## The Poisson's ratio, elastic constant C33 and bulk modulus of crystals that contain germanium

For 9 crystals that contain germanium, the Poisson's ratio, elastic constant C33 and bulk modulus were calculated with MACE-MPA-0, using MACE 0.3.16. The table collects the results.

| crystal | structure | Poisson's ratio | C33 (GPa) | bulk modulus (GPa) |
|---|---|---|---|---|
| Ru4Si3Ge | R3 | 0.2401 | 341.54 | 171.0 |
| GdGaGe | P-6m2 | 0.2506 | 130.50 | 76.4 |
| ZrPtGe2 | P4/nmm | 0.2708 | 171.22 | 137.2 |
| Mg2NbGeO6 | R3 | 0.2881 | 185.69 | 134.5 |
| TiCo6Si3Ge3 | P3m1 | 0.2909 | 449.99 | 191.7 |
| Co3Ge2Se2 | R-3m | 0.2938 | 129.17 | 104.6 |
| Mg4SiGeO8 | I-4 | 0.3050 | 148.21 | 93.2 |
| HfGeO4 | R-3m | 0.3376 | 246.80 | 218.8 |
| Ni5Ru2Si2Ge2 | P3m1 | 0.3917 | 220.49 | 167.7 |

TiCo6Si3Ge3 has the highest elastic constant C33 in the table, 449.99 GPa, and Co3Ge2Se2 has the lowest, at 129.17 GPa. Crystals with a higher elastic constant C33 mostly have a higher bulk modulus as well. Compare Ru4Si3Ge with HfGeO4: a higher elastic constant C33 for Ru4Si3Ge (341.54 GPa against 246.80 GPa) comes with a lower bulk modulus (171.0 GPa against 218.8 GPa). The 4 crystals that contain silicon have a mean elastic constant C33 of 290.06 GPa, the others one of 172.68 GPa.

Some of the crystals listed exist only on paper. The calculations do not tell which of them can be made.